### Calculated mean nearest-neighbour distance and work function of sheets that contain titanium

Table contents: mean nearest-neighbour distance and work function of 10 sheets that contain titanium, from PBE calculations performed with SIESTA 5.4.2.

| crystal | mean nearest-neighbour distance (Å) | work function (eV) |
|---|---|---|
| ZrTiTe4 | 2.84 | 4.851 |
| TiTe2 | 2.80 | 4.902 |
| TiMo2Te6 | 2.75 | 4.684 |
| ZrTiTe3Se | 2.73 | 4.894 |
| HfTi2Se6 | 2.61 | 5.330 |
| TiBr3 | 2.56 | 4.798 |
| TiMo2Se6 | 2.56 | 5.302 |
| Ti3Se5S | 2.53 | 5.475 |
| TiMo2S6 | 2.41 | 5.772 |
| TiVO4 | 1.96 | 6.288 |

A larger mean nearest-neighbour distance is mostly accompanied by a smaller work function. TiTe2 deviates from this trend: its mean nearest-neighbour distance (2.80 Å) exceeds that of TiBr3 (2.56 Å), yet its work function (4.902 eV) is larger than that of TiBr3 (4.798 eV). The mean nearest-neighbour distance of ZrTiTe4, 2.84 Å, is the maximum of the set. The minimum, 1.96 Å, belongs to TiVO4.